**Films with (100) faces: calculated band gap, ionisation energy and electron affinity**

Below are band gap, ionisation energy and electron affinity for 10 films with (100) faces. All numbers come from HSE06@PBE calculations run in GPAW 26.7.0. Before these calculations, all structures had been relaxed using r2SCAN.

| crystal | crystal structure | film | band gap (eV) | ionisation energy (eV) | electron affinity (eV) |
|---|---|---|---|---|---|
| HfO2(100) | P4_2/nmc | 8.8 Å | 4.9 | 6.25 | 1.393 |
| BaH2(100) | Pnma | 6.6 Å | 3.6 | 5.40 | 1.754 |
| LaHS(100) | P4/nmm | 4.1 Å | 3.7 | 5.87 | 2.197 |
| Sr2MgWO6(100) | I4/m | 8.2 Å | 3.7 | 6.57 | 2.852 |
| Zn3TeSeS(100) | Imm2 | 6.1 Å | 2.4 | 5.83 | 3.434 |
| Al2B3As5(100) | C2 | 12.4 Å | 1.4 | 4.90 | 3.475 |
| AlGa2Sb3(100) | Imm2 | 8.7 Å | 1.2 | 4.92 | 3.685 |
| Al2InSb3(100) | Imm2 | 8.9 Å | 1.4 | 5.07 | 3.695 |
| BaTeS2(100) | P-42_1m | 10.8 Å | 1.8 | 5.63 | 3.786 |
| Zn2CdS3(100) | Cmc2_1 | 17.8 Å | 3.1 | 6.95 | 3.843 |

Of all entries, Zn2CdS3(100) has the highest ionisation energy (6.95 eV) and Al2B3As5(100) the lowest (4.90 eV). Sorting by band gap puts the crystals roughly, but not strictly, in order of rising ionisation energy. LaHS(100) and Zn2CdS3(100) go against this: LaHS(100) has the larger band gap (3.7 eV against 3.1 eV), yet its ionisation energy is lower, 5.87 eV against 6.95 eV.